**Films that contain oxygen compared by surface energy, band gap, electron affinity and ionisation energy**

Each row gives the calculated surface energy, band gap, electron affinity and ionisation energy of one of 13 films that contain oxygen (PBEsol, VASP).

\begin{tabular}{lrrrrrr}
\hline
crystal & crystal structure & film & surface energy (J/m²) & band gap (eV) & electron affinity (eV) & ionisation energy (eV) \\
\hline
RbAuO2(100) & Cmcm & 9.4 Å & 0.2 & 1.08 & 2.500 & 3.6 \\
AlInO3(100) & C2/m & 18.9 Å & 0.5 & 2.53 & 4.152 & 6.7 \\
TaNbO5(010) & Cm & 7.7 Å & 0.7 & 2.41 & 4.087 & 6.5 \\
Ba2ZrO4(100) & I4/mmm & 4.2 Å & 0.7 & 2.84 & 1.072 & 3.9 \\
YTaO4(010) & P2\_1/c & 4.9 Å & 0.8 & 4.31 & 3.342 & 7.6 \\
NbNO(100) & I4\_1md & 7.8 Å & 0.8 & 1.45 & 4.963 & 6.4 \\
LaCO(010) & C2/m & 7.9 Å & 0.9 & 2.71 & 1.845 & 4.6 \\
SrBi2O6(11-20) & P-31m & 5.6 Å & 0.9 & 0.90 & 6.216 & 7.1 \\
La2LuYO6(11-20) & P3m1 & 3.8 Å & 1.0 & 2.91 & 1.554 & 4.5 \\
Ga2O3(0001) & R-3c & 13.5 Å & 1.1 & 2.78 & 4.154 & 6.9 \\
SnSiO4(010) & Cmmm & 12.9 Å & 1.2 & 1.49 & 5.823 & 7.3 \\
YNbO4(010) & C2/c & 16.4 Å & 1.3 & 3.27 & 3.853 & 7.1 \\
SnO2(101) & rutile & 8.0 Å & 1.6 & 0.78 & 6.484 & 7.3 \\
\hline
\end{tabular}

The largest band gap belongs to YTaO4(010) (4.31 eV), the smallest to SnO2(101) (0.78 eV). In most pairs of crystals, the one with the larger electron affinity has the smaller band gap. Ga2O3(0001) goes against this: its electron affinity is larger than that of RbAuO2(100) (4.154 eV against 2.500 eV), yet its band gap is larger (2.78 eV against 1.08 eV). The 3 crystals that contain yttrium average 3.50 eV in band gap, the others 1.90 eV.